Below are 6 films with (0001) faces that contain sulfur with their surface energy and mean nearest-neighbour distance, all computed with PET-MAD-S 1.6 using UPET.

```
crystal,crystal structure,film,surface energy (J/m²),mean nearest-neighbour distance (Å)
Fe2S3(0001),R-3c,4.6 Å,1.0,2.1145
Ni3S2(0001),R32,4.7 Å,1.4,2.1772
CuS(0001),P6_3/mmc,5.4 Å,0.7,2.1865
Ti3S4(0001),P6_3/m,8.4 Å,1.0,2.3601
In2S3(0001),R-3c,11.9 Å,0.2,2.5600
Zr2HfS6(0001),P-3m1,8.7 Å,0.7,2.5676
```

Of all entries, Zr2HfS6(0001) reaches the largest mean nearest-neighbour distance, 2.5676 Å, while Fe2S3(0001) has the smallest mean nearest-neighbour distance, 2.1145 Å. A higher surface energy generally goes with a smaller mean nearest-neighbour distance here, though not in every case. Not every pair fits. Although the surface energy of Ni3S2(0001) is higher than that of Fe2S3(0001) (1.4 J/m², 1.0 J/m²), its mean nearest-neighbour distance, 2.1772 Å, is larger than the 2.1145 Å of Fe2S3(0001).